**Crystals that contain bromine, with calculated formation energy and mean nearest-neighbour distance**

Calculations with PBE in Quantum ESPRESSO gave the formation energy and mean nearest-neighbour distance of 18 crystals that contain bromine, which are collected in the table.

| crystal | formation energy (eV/atom) | mean nearest-neighbour distance (Å) |
|---|---|---|
| Au4Br3N3 (C2) | 0.8457 | 2.186 |
| Cu5Br4Cl (I4/mmm) | -0.1450 | 2.585 |
| MgVPBr (P4/mmm) | -0.3173 | 2.630 |
| Nb4PBr (P4mm) | -0.3451 | 2.717 |
| Ag4Br3Cl (Pm-3m) | -0.4023 | 2.895 |
| Tl12Br8NF (P4/m) | -0.7347 | 2.939 |
| K2PtBr6 (Fm-3m) | -1.0977 | 2.774 |
| K2GeBr6 (P4/mnc) | -1.1660 | 2.738 |
| K2In2IBr2Cl (P4mm) | -1.2053 | 3.266 |
| Cd3Br4F2 (I4/mmm) | -1.2662 | 2.446 |
| Cd3BrCl3F2 (Fmm2) | -1.3584 | 2.381 |
| CsTiBr3 (P6_3/mmc) | -1.4957 | 2.915 |
| KBr (rock salt) | -1.8424 | 3.341 |
| Rb4Br3Cl (Pm-3m) | -1.8781 | 3.472 |
| K3BrCl2 (Immm) | -1.9485 | 3.197 |
| SrIBr (P4/nmm) | -2.0057 | 3.337 |
| KLaBr4 (R-3m) | -2.0183 | 3.096 |
| KLaBr2Cl2 (R3m) | -2.1520 | 3.001 |

Of all entries, Rb4Br3Cl has the largest mean nearest-neighbour distance (3.472 Å) and Au4Br3N3 the smallest (2.186 Å). As a tendency, the crystals whose mean nearest-neighbour distance is larger show a lower formation energy.

Against the tendency, Ag4Br3Cl shows a larger mean nearest-neighbour distance than Cd3BrCl3F2 (2.895 Å against 2.381 Å) together with a higher formation energy (-0.4023 eV/atom against -1.3584 eV/atom). The tendency is broken by KBr and KLaBr2Cl2 as well. The mean nearest-neighbour distance is larger for KBr (3.341 Å) than for KLaBr2Cl2 (3.001 Å), while the formation energy of KBr (-1.8424 eV/atom) is higher than the formation energy of KLaBr2Cl2 (-2.1520 eV/atom).